### Density, Debye temperature, bulk modulus and Young's modulus of crystals of space group P2/m, calculated

Scope: 15 crystals of space group P2/m. Quantities: density, Debye temperature, bulk modulus and Young's modulus. All were calculated with EAM in LAMMPS.

<table>
<tr><th>crystal</th><th>density (g/cm³)</th><th>elastic Debye temperature (K)</th><th>bulk modulus (GPa)</th><th>Young's modulus (GPa)</th></tr>
<tr><td>TaW2Mo</td><td>16.4</td><td>358.57</td><td>265</td><td>319</td></tr>
<tr><td>AgAuPt2</td><td>18.5</td><td>214.31</td><td>209</td><td>131</td></tr>
<tr><td>Ni2PdPt</td><td>13.6</td><td>293.91</td><td>197</td><td>156</td></tr>
<tr><td>FeCoPd2</td><td>10.3</td><td>336.65</td><td>185</td><td>158</td></tr>
<tr><td>FeCo2Pt</td><td>12.9</td><td>285.92</td><td>183</td><td>134</td></tr>
<tr><td>Co2CuPt</td><td>13.2</td><td>296.78</td><td>181</td><td>146</td></tr>
<tr><td>Co3Ni5</td><td>8.9</td><td>441.01</td><td>180</td><td>202</td></tr>
<tr><td>CoNi2Cu</td><td>8.9</td><td>433.71</td><td>168</td><td>197</td></tr>
<tr><td>FeNiPd2</td><td>10.3</td><td>313.53</td><td>168</td><td>137</td></tr>
<tr><td>Co2NiCu</td><td>8.9</td><td>414.41</td><td>167</td><td>181</td></tr>
<tr><td>FeCo2Pd</td><td>9.4</td><td>344.92</td><td>166</td><td>145</td></tr>
<tr><td>FeCo2Ni</td><td>8.6</td><td>389.67</td><td>164</td><td>157</td></tr>
<tr><td>Fe4Ni5Pt</td><td>10.4</td><td>345.73</td><td>159</td><td>151</td></tr>
<tr><td>CoAg</td><td>9.7</td><td>311.77</td><td>153</td><td>134</td></tr>
<tr><td>Ni2AgAu</td><td>12.2</td><td>241.18</td><td>141</td><td>102</td></tr>
</table>

Co3Ni5 has the highest Debye temperature in the table, at 441.01 K. AgAuPt2 has the lowest, at 214.31 K. Sorting by Debye temperature roughly sorts by Young's modulus too. A higher Debye temperature mostly means a higher Young's modulus. An exception: FeNiPd2 has a higher Debye temperature than Ni2PdPt (313.53 K, 293.91 K), but a lower Young's modulus (137 GPa, 156 GPa).